Calculated density and minimum optical phonon frequency of crystals of space group I4mm

The density and minimum optical phonon frequency of 7 crystals of space group I4mm are shown below. They were computed with MACE 0.3.16 at the MACE-MPA-0 level.

\begin{tabular}{lrr}
\hline
crystal & density (g/cm³) & min. optical phonon at Γ (cm⁻¹) \\
\hline
WSiO5 & 4.53 & -191.9 \\
SrCdOsO4 & 7.87 & -105.3 \\
WGeO5 & 4.78 & -165.4 \\
HfSnPb3O7 & 9.30 & -96.2 \\
HfNbPb2O6 & 8.98 & 25.0 \\
WSnO5 & 4.68 & -154.2 \\
BaTiPbO4 & 7.06 & -112.1 \\
\hline
\end{tabular}

The density ranges from 4.53 g/cm³ for WSiO5 to 9.30 g/cm³ for HfSnPb3O7. The table shows a tendency. The higher the minimum optical phonon frequency, the higher the density, in most cases. HfNbPb2O6 goes against this tendency when set beside HfSnPb3O7. Its minimum optical phonon frequency is higher (25.0 cm⁻¹ against -96.2 cm⁻¹). Its density is lower (8.98 g/cm³ against 9.30 g/cm³). The density neither rises nor falls steadily along the series WSiO5 4.53 g/cm³, WGeO5 4.78 g/cm³, WSnO5 4.68 g/cm³. The mean density is 4.66 g/cm³ for the 3 crystals that contain tungsten. It is 8.30 g/cm³ for the rest. An imaginary phonon frequency appears in the table as a negative value. Where one occurs, the structure is not stable in its present form.